## A table of computed density, lattice parameter a and elastic constant C44 for crystals of space group R-3c

We report the density, lattice parameter a and elastic constant C44 of 6 crystals of space group R-3c. All values were computed with r2SCAN in VASP.

```
crystal	density (g/cm³)	a (Å)	C44 (GPa)
SO3	4.3	4.3362	309.43
SeO3	5.5	4.6503	217.76
TeO3	6.3	4.9360	186.38
Al2O3	4.0	4.7560	154.08
AlF3	3.3	4.8735	89.16
WO3	7.3	5.2536	56.66
```

The elastic constant C44 spans from 56.66 GPa for WO3 to 309.43 GPa for SO3. In most cases, the crystals with a higher elastic constant C44 have a smaller lattice parameter a. An exception appears for TeO3 and Al2O3. Their elastic constants C44 are 186.38 GPa and 154.08 GPa, so the elastic constant C44 of TeO3 is higher. Their lattice parameters a are 4.9360 Å and 4.7560 Å, so the lattice parameter a of TeO3 is larger. The elastic constant C44 decreases monotonically in SO3 309.43 GPa, SeO3 217.76 GPa, TeO3 186.38 GPa, where one element goes down its group.